Elastic constant C13, elastic constant C12 and mean nearest-neighbour distance for a set of crystals of space group R3m

In this exercise we examine 13 crystals of space group R3m. The table reports their elastic constant C13, elastic constant C12 and mean nearest-neighbour distance, each calculated with rVV10 as implemented in the unnamed plane-wave code.

\begin{tabular}{lrrr}
\hline
crystal & C13 (GPa) & C12 (GPa) & mean nearest-neighbour distance (Å) \\
\hline
GeSb2Te2Se2 & 26 & 23.56 & 2.9337 \\
ScSbTe2Se & 20 & 24.80 & 2.8924 \\
InSbSe3 & 24 & 39.11 & 2.8198 \\
ZnPbTeSe & 15 & 22.71 & 2.7386 \\
GeSb2S4 & 24 & 31.15 & 2.6893 \\
Ge4Se3S & 26 & 27.12 & 2.6108 \\
Ge4SeS3 & 28 & 30.25 & 2.5755 \\
GeS & 28 & 31.93 & 2.5703 \\
MoSe2 & 17 & 42.32 & 2.5694 \\
WS2 & 16 & 54.12 & 2.4402 \\
WO2 & 16 & 168.39 & 2.0662 \\
BP & -1 & 102.15 & 1.8583 \\
BN & -1 & 188.61 & 1.4528 \\
\hline
\end{tabular}

- The mean nearest-neighbour distance is largest for GeSb2Te2Se2, which reaches 2.9337 Å, and smallest for BN, which has 1.4528 Å.
- On the whole, crystals with a higher elastic constant C12 have a smaller mean nearest-neighbour distance.
- The tendency does not hold in every case. Compare InSbSe3 and Ge4Se3S: the former has the higher elastic constant C12 (39.11 GPa against 27.12 GPa), but its mean nearest-neighbour distance is larger (2.8198 Å against 2.6108 Å).

Whether each of these crystals can be made is not settled by calculations of this kind. Some of them exist only on paper.